Calculated distance to the site's neighbours, substitution energy and change in volume per atom for nitrogen-doped crystals

This table holds distance to the site's neighbours, substitution energy and change in volume per atom of 12 nitrogen-doped crystals. Each value is a SevenNet-0 result from SevenNet.

```
crystal       crystal structure                                                               defect  mean distance to neighbours (Å)  substitution energy (eV)  change in volume (%)
Hf4BC3                    Pm-3m                                            N-doped, cell of 32 atoms                             2.30                     -3.81                  -1.3
Ta6AlSiC4                 P-6m2                                            N-doped, cell of 48 atoms                             2.24                     -0.99                  -0.2
Ge                      diamond                                            N-doped, cell of 32 atoms                             2.06                      1.18                  -4.1
Mg4ZnHgSe2S4                 Cm                                            N-doped, cell of 24 atoms                             2.06                      2.66                  -3.7
Y2BiO2                   I4/mmm  N-doped, −0.75% biaxial strain in the (001) plane, cell of 25 atoms                             2.17                      3.84                   1.4
Na2BiSbO4                    C2                                            N-doped, cell of 32 atoms                             2.29                      3.86                  -1.1
ZnO                   rock salt                                            N-doped, cell of 32 atoms                             2.12                      3.89                  -0.3
TaNbO5                   Pmc2_1                                            N-doped, cell of 28 atoms                             2.04                      4.37                  -0.5
BaSrTi2O6                  I4mm                                            N-doped, cell of 30 atoms                             1.81                      4.76                   0.4
Mg2TiGeO6                    R3                                            N-doped, cell of 40 atoms                             2.04                      4.79                   0.8
LaTa3O9                    C2/m                                            N-doped, cell of 26 atoms                             1.90                      4.86                   0.8
Li3ClO                    Pm-3m                                            N-doped, cell of 40 atoms                             2.04                      5.35                   1.6
```

5.35 eV for N-doped Li3ClO is the highest substitution energy listed. The lowest is -3.81 eV, for N-doped Hf4BC3. As a rule, where the distance to the site's neighbours is larger, the substitution energy is lower. The tendency does not always hold. For N-doped Na2BiSbO4, the distance to the site's neighbours is larger than for N-doped Ge (2.29 Å against 2.06 Å), and still its substitution energy is higher (3.86 eV against 1.18 eV). N-doped Hf4BC3 and N-doped Na2BiSbO4 have nearly the same distance to the site's neighbours, 2.30 Å and 2.29 Å. Their substitution energy differs clearly: -3.81 eV against 3.86 eV. All defects here are neutral, and atoms are exchanged with the pure elements.